**A table of outward shift of the neighbours and defect formation energy for point defects in crystals that contain carbon**

This table gathers 10 point defects in crystals that contain carbon and gives the outward shift of the neighbours and defect formation energy of each, as r2SCAN predicts them in VASP.

\begin{tabular}{lrrrr}
\hline
crystal & crystal structure & defect & mean outward shift of neighbours (Å) & defect formation energy (eV) \\
\hline
HfSiC2 & R3m & Si-on-Hf antisite, cell of 28 atoms & -0.181 & 0.349 \\
MoSi3C4 & P3m1 & C vacancy (site 1 of 4), cell of 31 atoms & -0.127 & 0.859 \\
Si5SnC6 & Cm & C vacancy (site 3 of 6), cell of 35 atoms & -0.037 & 4.837 \\
TaWC2 & Pmm2 & W-on-Ta antisite, cell of 32 atoms & -0.031 & 0.015 \\
TiW2CN2 & P-6m2 & C-on-N antisite, cell of 24 atoms & -0.006 & 1.661 \\
Si4Ge3C & R3m & Ge-on-Si antisite (site 3 of 4), cell of 32 atoms & 0.051 & 0.429 \\
Ta2NbC3 & P-6m2 & Nb vacancy, cell of 35 atoms & 0.062 & 4.145 \\
Zr2SnC & P6\_3/mmc & C vacancy, cell of 31 atoms & 0.076 & 3.318 \\
ZrHfCN & R3m & Hf vacancy, cell of 27 atoms & 0.145 & 5.457 \\
Zr2AlC & P6\_3/mmc & Zr vacancy, cell of 31 atoms & 0.148 & 5.829 \\
\hline
\end{tabular}

The defect formation energy ranges from 0.015 eV for the W-on-Ta antisite in TaWC2 up to 5.829 eV for the Zr vacancy in Zr2AlC. Where the outward shift of the neighbours is larger, the defect formation energy tends to be higher too.

Compare the Ge-on-Si antisite in Si4Ge3C with the C vacancy in Si5SnC6. The outward shift of the neighbours is larger for the Ge-on-Si antisite in Si4Ge3C, 0.051 Å against -0.037 Å, and still the defect formation energy of the Ge-on-Si antisite in Si4Ge3C is lower: 0.429 eV against 4.837 eV. On average, the defect formation energy comes to 4.868 eV for the 3 crystals that contain zirconium and to 1.756 eV for the rest.